Elastic constant C44 and Poisson's ratio of crystals of space group I4mm

This table summarises the elastic constant C44 and Poisson's ratio of 11 crystals of space group I4mm. The values are not measured but were calculated with PBEsol in the unnamed plane-wave code.

<table>
<tr><th>crystal</th><th>C44 (GPa)</th><th>Poisson's ratio</th></tr>
<tr><td>ZrTaCu</td><td>54</td><td>0.395</td></tr>
<tr><td>ScIrSi3</td><td>41</td><td>0.362</td></tr>
<tr><td>Ti3NbGe2</td><td>70</td><td>0.317</td></tr>
<tr><td>CaZn3Ga</td><td>31</td><td>0.315</td></tr>
<tr><td>BaIn2AuGe</td><td>34</td><td>0.312</td></tr>
<tr><td>Nb2VCN2</td><td>106</td><td>0.282</td></tr>
<tr><td>BaAuSi2Ge</td><td>57</td><td>0.262</td></tr>
<tr><td>HfTiNbN3</td><td>116</td><td>0.262</td></tr>
<tr><td>Ta2V2Si4As3P</td><td>87</td><td>0.235</td></tr>
<tr><td>Nb2V2Si4As3P</td><td>85</td><td>0.232</td></tr>
<tr><td>HfTaNbC3</td><td>185</td><td>0.211</td></tr>
</table>

The Poisson's ratio ranges from 0.211 for HfTaNbC3 to 0.395 for ZrTaCu. A higher elastic constant C44 is, for the most part, accompanied by a lower Poisson's ratio.

One departure concerns ZrTaCu and CaZn3Ga. With an elastic constant C44 of 54 GPa, ZrTaCu exceeds CaZn3Ga (31 GPa), while its Poisson's ratio, at 0.395, is higher than that of CaZn3Ga, at 0.315. Separating out the 3 crystals that contain vanadium gives a mean Poisson's ratio of 0.250 for this group and 0.304 for the others.